This brief covers 10 crystals of space group Cm that contain selenium. For each, it gives mean nearest-neighbour distance and shear modulus. The values come from PET-MAD-S 1.6 calculations run in UPET 0.3.1.

| crystal | mean nearest-neighbour distance (Å) | shear modulus (GPa) |
|---|---|---|
| Zn3HgTe2Se2 | 2.564 | 20.96 |
| Zn3Hg2PbSe6 | 2.535 | 10.73 |
| ZnCd4SeS4 | 2.472 | 18.04 |
| GeSnTeSe | 2.780 | 17.79 |
| ZnCd3Se4 | 2.565 | 17.60 |
| Cd4Hg3Te6Se | 2.792 | 12.34 |
| Mg6Se5S | 2.537 | 17.57 |
| Zr2Hf2SeS7 | 2.563 | 29.05 |
| Mg3ZnCd2Hg2Se8 | 2.560 | 16.86 |
| Ge4TeSe2S5 | 2.480 | 23.84 |

Zr2Hf2SeS7 has the highest shear modulus in the table: 29.05 GPa. Zn3Hg2PbSe6 has the lowest: 10.73 GPa. Knowing the shear modulus of a crystal here says little about its mean nearest-neighbour distance. Of the crystals listed, 4 contain sulfur. On average, their shear modulus is 22.12 GPa. For the others it is 16.05 GPa.